Calculations with HSE06 in VASP yield the band gap, surface energy and electron affinity of 6 films with (11-20) faces, which the table collects.

| crystal | crystal structure | film | band gap (eV) | surface energy (J/m²) | electron affinity (eV) |
|---|---|---|---|---|---|
| MgZn2P2(11-20) | P-3m1 | 3.9 Å | 2.17 | 0.70 | 3.278 |
| Mg2CdHgTe4(11-20) | P3m1 | 6.9 Å | 2.55 | 0.25 | 3.380 |
| MgTiO3(11-20) | R3c | 10.1 Å | 4.55 | 1.42 | 3.505 |
| ScInSe2(11-20) | R3m | 9.6 Å | 1.44 | 0.47 | 3.559 |
| CsIBr2(11-20) | R-3m | 6.4 Å | 3.21 | 0.04 | 3.782 |
| BaNiF6(11-20) | R-3m | 7.3 Å | 4.09 | 0.21 | 6.492 |

- A larger electron affinity is, for the most part, accompanied by a lower surface energy.
- MgTiO3(11-20) and MgZn2P2(11-20) go against this tendency: MgTiO3(11-20) has the larger electron affinity of the two (3.505 eV against 3.278 eV), yet its surface energy, 1.42 J/m², is higher than that of MgZn2P2(11-20), 0.70 J/m².
- Of the crystals in the table, BaNiF6(11-20) has the largest electron affinity, 6.492 eV, and MgZn2P2(11-20) the smallest electron affinity, 3.278 eV.